Scope: 19 crystals that contain hafnium. Quantities: volume per atom, density of states near the Fermi level and basal-plane product of resistivity and mean free path. All were calculated with r2SCAN in the unnamed plane-wave code.

```
crystal   structure  volume per atom (Å³)  DOS within 0.2 eV of the Fermi level (states/eV per atom)  basal-plane product of resistivity and mean free path (×10⁻¹⁶ Ω m²)
HfNb2N3      I4/mmm                 11.14                                                      0.314                                                                 5.60
HfTiNbN3       I4mm                 10.77                                                      0.316                                                                 5.60
HfTiSnN3       I4mm                 11.71                                                      0.344                                                                 7.00
Hf2TiN3       P-3m1                 10.94                                                      0.333                                                                 7.36
ZrHfTiN3       P3m1                 11.08                                                      0.340                                                                 7.80
HfTiSi       P4/nmm                 17.10                                                      0.778                                                                 9.72
HfMoCN         P3m1                 11.16                                                      0.361                                                                11.36
HfNi2Si2     I4/mmm                 13.34                                                      0.491                                                                11.91
Hf3C2N        P-3m1                 12.22                                                      0.148                                                                13.53
HfTaC2        P-3m1                 12.40                                                      0.263                                                                13.55
ZrHf2C2N       P3m1                 12.39                                                      0.153                                                                13.64
HfMoN          P3m1                 13.69                                                      0.309                                                                14.12
Hf2Al3Ni       R-3m                 16.09                                                      0.726                                                                15.86
ScHfAl       P4/nmm                 22.02                                                      0.846                                                                16.33
HfAu2        I4/mmm                 18.35                                                      0.473                                                                17.75
Hf3N2          R-3m                 13.86                                                      0.254                                                                23.27
Hf2CO           R3m                 15.28                                                      0.306                                                                28.39
HfNiGe       P6_3mc                 15.50                                                      0.227                                                                55.50
HfPdTe4       P-3m1                 29.79                                                      0.261                                                                65.17
```

For crystals that contain nitrogen (10 of them), the average basal-plane product of resistivity and mean free path is 10.93 ×10⁻¹⁶ Ω m². For the others it is 26.02 ×10⁻¹⁶ Ω m². In most cases, a larger basal-plane product of resistivity and mean free path goes with a larger volume per atom. ZrHf2C2N and HfTiSi go against this. ZrHf2C2N has the larger basal-plane product of resistivity and mean free path (13.64 ×10⁻¹⁶ Ω m² against 9.72 ×10⁻¹⁶ Ω m²), yet its volume per atom is smaller: 12.39 Å³ against 17.10 Å³.